Computed effective electron mass and formation energy of crystals of space group R3m

The following table holds the effective electron mass and formation energy of 11 crystals of space group R3m. All values come from calculations with r2SCAN in VASP 6.6.1. The protocol does not test whether every crystal here can be made. Some are known only from calculations.

| crystal | electron mass (mₑ) | formation energy (eV/atom) |
|---|---|---|
| ZrHf2SiO8 | 1.324 | -3.2566 |
| ZrSnPb2O6 | 0.358 | -2.2027 |
| CuSiPS | 0.335 | -0.4267 |
| K4CdAsP | 0.272 | -0.5089 |
| NaAsCO | 0.672 | -0.4651 |
| ZnInSbTe | 0.059 | -0.3635 |
| SrSbH | 0.349 | -0.6771 |
| AlGa3SbAs3 | 0.065 | -0.4017 |
| Be4CdS5 | 0.708 | -1.0401 |
| KNbO3 | 0.781 | -2.8282 |
| ScInO3 | 0.315 | -2.7817 |

- ZnInSbTe has the highest formation energy in the table (-0.3635 eV/atom), and ZrHf2SiO8 has the lowest formation energy (-3.2566 eV/atom).
- In most cases a larger effective electron mass comes with a lower formation energy.
- NaAsCO departs from this tendency. Its effective electron mass is larger than that of ScInO3 (0.672 mₑ against 0.315 mₑ), but its formation energy is higher (-0.4651 eV/atom against -2.7817 eV/atom).
- For the 5 crystals that contain oxygen, the mean formation energy is -2.3069 eV/atom, compared with -0.5697 eV/atom for the rest.